# Defect formation energy, outward shift of the neighbours and maximum shift of a host atom of aluminium vacancies

The table lists 11 aluminium vacancies with their defect formation energy, outward shift of the neighbours and maximum shift of a host atom. Every value comes from my LDA calculations in VASP.

| crystal | crystal structure | defect | defect formation energy (eV) | mean outward shift of neighbours (Å) | max. shift of a host atom (Å) |
|---|---|---|---|---|---|
| AlGaSbAs | Pm | Al vacancy (next to 3 As and 1 Sb), cell of 31 atoms | 2.85 | -0.227 | 0.569 |
| AlB3As2P2 | R3m | Al vacancy, cell of 31 atoms | 1.47 | -0.282 | 0.369 |
| Zn2Al3GaO8 | Cm | Al vacancy (site 2 of 3), cell of 27 atoms | 11.39 | 0.235 | 0.297 |
| GaAlN2 | P3m1 | Al vacancy, cell of 35 atoms | 10.13 | 0.222 | 0.225 |
| Al5GaN6 | Cm | Al vacancy (site 5 of 5), cell of 35 atoms | 10.11 | 0.196 | 0.214 |
| ScAlInN3 | P3m1 | Al vacancy, cell of 23 atoms | 7.84 | 0.142 | 0.171 |
| TiTaAl4 | Amm2 | Al vacancy (site 1 of 4), cell of 35 atoms | 1.67 | -0.027 | 0.100 |
| NbAlCo6 | P4/mmm | Al vacancy, cell of 31 atoms | 4.05 | -0.072 | 0.081 |
| TiNbAl6 | C2/m | Al vacancy (next to 8 Al, 2 Nb and 2 Ti), cell of 23 atoms | 2.58 | -0.017 | 0.077 |
| NbAlRu2 | P4/mmm | Al vacancy, cell of 31 atoms | 3.67 | 0.013 | 0.073 |
| AlAg | WC type | Al vacancy, cell of 35 atoms | 0.20 | -0.037 | 0.069 |

The defect formation energy ranges from 0.20 eV for the Al vacancy in AlAg up to 11.39 eV for the Al vacancy in Zn2Al3GaO8. I see a general trend: a larger outward shift of the neighbours usually comes with a higher defect formation energy. One case that goes against this is the Al vacancy in TiNbAl6 and the Al vacancy in NbAlCo6: the Al vacancy in TiNbAl6 has the larger outward shift of the neighbours of the two (-0.017 Å against -0.072 Å), yet its defect formation energy of 2.58 eV is lower than the 4.05 eV of the Al vacancy in NbAlCo6. The Al vacancy in TiTaAl4 and the Al vacancy in AlGaSbAs likewise do not fit. Although the outward shift of the neighbours of the Al vacancy in TiTaAl4 is larger (-0.027 Å versus -0.227 Å), the Al vacancy in TiTaAl4 has a defect formation energy of 1.67 eV, which is lower than the 2.85 eV I got for the Al vacancy in AlGaSbAs. For the 3 crystals that contain nitrogen I get a mean defect formation energy of 9.36 eV, against 3.48 eV for all the others.

For the defect energies, atoms are exchanged with the pure elements, and the defects carry no charge.